The table below gives the density, formation energy and volume per atom of 9 crystals that contain phosphorus, calculated with PBEsol in VASP. The mean atomic mass in the table follows from the chemical formula alone.

| crystal | structure | density (g/cm³) | formation energy (eV/atom) | mean atomic mass (u) | volume per atom (Å³) |
|---|---|---|---|---|---|
| FeP | NiAs type | 6.2 | -0.55 | 43.4 | 11.538 |
| Al4Ga4PN7 | Cm | 4.5 | -0.86 | 32.2 | 11.889 |
| Al3Ga2In3PN7 | Cm | 5.4 | -0.54 | 43.4 | 13.453 |
| Cu3AgP4Se4 | Pm | 5.2 | -0.10 | 61.5 | 19.746 |
| Cu2BiPS2 | I4/mmm | 5.9 | 0.02 | 71.9 | 20.212 |
| Sb4AsPS4 | Cm | 5.3 | -0.18 | 72.1 | 22.757 |
| InSbP2 | Cm | 5.3 | 0.10 | 74.6 | 23.572 |
| AlInAsP | Cm | 4.3 | -0.33 | 61.9 | 24.033 |
| In6Sb3As2P | Pm | 5.5 | -0.11 | 102.9 | 30.830 |

The volume per atom ranges from 11.538 Å³ for FeP to 30.830 Å³ for In6Sb3As2P. Crystals with a larger volume per atom tend to have a higher mean atomic mass as well. The trend does not hold for AlInAsP and Sb4AsPS4. Although AlInAsP has a larger volume per atom (24.033 Å³ versus 22.757 Å³), its mean atomic mass is lower, at 61.9 u compared with 72.1 u. The 3 crystals that contain arsenic have a mean volume per atom of 25.873 Å³, while the others have a mean of 16.735 Å³.

Calculations of this kind do not show whether all of these crystals can be made, and some of them exist only on paper.